### Crystals of space group C2/m: calculated band gap and volume per atom

We report the band gap and volume per atom of 9 crystals of space group C2/m, calculated at the r2SCAN+D3(BJ)-ATM level with the unnamed plane-wave code. Unlike the other columns, the mean atomic mass is determined by the formula and not by calculation.

```
crystal	mean atomic mass (u)	band gap (eV)	volume per atom (Å³)
MgSiO3	20.1	5.535	9.886
RuC3Br2O3	38.3	2.597	19.484
BaC2	53.8	2.413	23.157
Na2LiRh3O6	38.1	1.752	10.248
Sc4InN5	36.5	1.104	11.544
NbBr4	82.5	1.074	29.326
GaInAg2O4	58.0	0.865	13.230
GaInCu2O4	47.0	0.860	12.182
GaInAu2O4	80.3	0.194	13.248
```

The largest band gap in the table belongs to MgSiO3 (5.535 eV), and the smallest to GaInAu2O4 (0.194 eV). On the whole, the data show an inverse tendency, with a smaller band gap mostly found alongside a higher mean atomic mass.

Comparing RuC3Br2O3 with Sc4InN5 illustrates a departure from the trend. With a mean atomic mass of 38.3 u against 36.5 u, RuC3Br2O3 might be expected to follow the pattern, yet its band gap of 2.597 eV is larger than the 1.104 eV found for Sc4InN5. The 4 crystals that contain indium have a mean band gap of 0.756 eV, compared with 2.674 eV for the remainder. Along the series GaInCu2O4 0.860 eV, GaInAg2O4 0.865 eV, GaInAu2O4 0.194 eV, in which a single element is replaced by the one below it in its group, the band gap does not change monotonically.